Calculated maximum gap near the Fermi level and maximum atomic spin moment for chromium-doped crystals

For 9 chromium-doped crystals I calculated the maximum gap near the Fermi level and maximum atomic spin moment with HSE06 in VASP. The results are in the table that follows. The crystal structures were relaxed beforehand with r2SCAN.

| crystal | crystal structure | defect | max. gap near the Fermi level (eV) | max. spin moment of an atom (μB) |
|---|---|---|---|---|
| Cu2ZnSnSe4 | I-4 | Cr-doped, cell of 32 atoms | 0.251 | 4.057 |
| SnSeS | Imma | Cr-doped, cell of 24 atoms | 0.352 | 3.046 |
| ZnSnP2 | I-42d | Cr-doped, cell of 32 atoms | 0.720 | 2.758 |
| ZnS | zinc blende | Cr-doped, cell of 32 atoms | 1.177 | 3.606 |
| ZnTe | wurtzite | Cr-doped, cell of 36 atoms | 1.477 | 3.873 |
| Si2SnN4 | Pm | Cr-doped, cell of 28 atoms | 2.301 | 1.906 |
| SiC | P6_3mc | Cr-doped, cell of 48 atoms | 2.519 | 2.144 |
| BiFeO3 | R3c | Cr-doped, cell of 30 atoms | 2.875 | 4.155 |
| MgRh2O4 | spinel | Cr-doped, cell of 28 atoms | 3.081 | 2.906 |

Of all entries, Cr-doped MgRh2O4 shows the largest maximum gap near the Fermi level (3.081 eV), while Cr-doped Cu2ZnSnSe4 shows the smallest maximum gap near the Fermi level (0.251 eV). Comparing maximum atomic spin moment with maximum gap near the Fermi level across these crystals gives no recognisable trend. I split the table into the 4 crystals that contain tin and the remainder. The mean maximum gap near the Fermi level is 0.906 eV in the first group and 2.226 eV in the second.